Calculated values of density of states near the Fermi level and maximum atomic spin moment for 14 single layers that contain sulfur follow. Method: PBE. Program: GPAW.

| crystal | DOS within 0.2 eV of the Fermi level (states/eV per atom) | max. spin moment of an atom (μB) |
|---|---|---|
| CoS2 | 1.035 | 0.314 |
| Re3Se5S | 0.655 | 0.374 |
| ReW2SeS5 | 0.419 | 0.497 |
| VSnS4 | 0.426 | 0.793 |
| VSn2S6 | 0.356 | 0.977 |
| Ti2VSe2S4 | 0.486 | 0.991 |
| Hf2VS6 | 0.489 | 1.006 |
| Zr2VSe2S4 | 0.469 | 1.085 |
| Hf2VSe2S4 | 0.495 | 1.112 |
| VPtSe2S2 | 0.368 | 1.152 |
| Ta2V2Te4Se3S | 0.421 | 1.236 |
| Mn2BiPS6 | 0.365 | 3.611 |
| MnAlGaS4 | 0.249 | 3.883 |
| MnGa2S4 | 0.284 | 3.883 |

- The maximum atomic spin moment mostly falls as the density of states near the Fermi level rises, being smaller in crystals whose density of states near the Fermi level is higher.
- Hf2VSe2S4 is an exception: its density of states near the Fermi level is higher than that of ReW2SeS5 (0.495 states/eV per atom against 0.419 states/eV per atom), yet its maximum atomic spin moment is larger (1.112 μB against 0.497 μB).
- The 3 crystals that contain manganese have a mean maximum atomic spin moment of 3.792 μB, the others one of 0.867 μB.